# Table of mean nearest-neighbour distance, maximum zone-centre phonon frequency without LO shift and minimum optical phonon frequency for crystals that contain carbon

Below you find the mean nearest-neighbour distance, maximum zone-centre phonon frequency without LO shift and minimum optical phonon frequency of 8 crystals that contain carbon. None of these values were measured. They were calculated with Tersoff in LAMMPS.

```
crystal	structure	mean nearest-neighbour distance (Å)	max. phonon at Γ, no LO shift (cm⁻¹)	min. optical phonon at Γ (cm⁻¹)
Si3C	P3m1	2.023	858.1	201.22
Si9C	R3m	2.209	1116.6	92.84
Si5C3	P-43m	1.985	1685.6	409.99
SiC2	P3m1	1.723	1342.9	280.42
SiC2	P-3m1	1.651	2277.1	269.96
Si3C	P-4m2	2.029	870.5	332.38
Si3C	R3m	2.004	881.1	235.48
SiC	Pnnm	1.708	1521.1	323.37
```

The mean nearest-neighbour distance is largest for Si9C. Its value is 2.209 Å. The mean nearest-neighbour distance is smallest for SiC2 (P-3m1). Its value is 1.651 Å. There is a tendency in the table. Crystals with a higher maximum zone-centre phonon frequency without LO shift generally show a smaller mean nearest-neighbour distance. It holds for most crystals, but not necessarily for all. Not every crystal follows this trend. Compare Si9C with Si3C (P3m1). Si9C has the higher maximum zone-centre phonon frequency without LO shift of the two, 1116.6 cm⁻¹ against 858.1 cm⁻¹. Yet its mean nearest-neighbour distance is larger, 2.209 Å against 2.023 Å.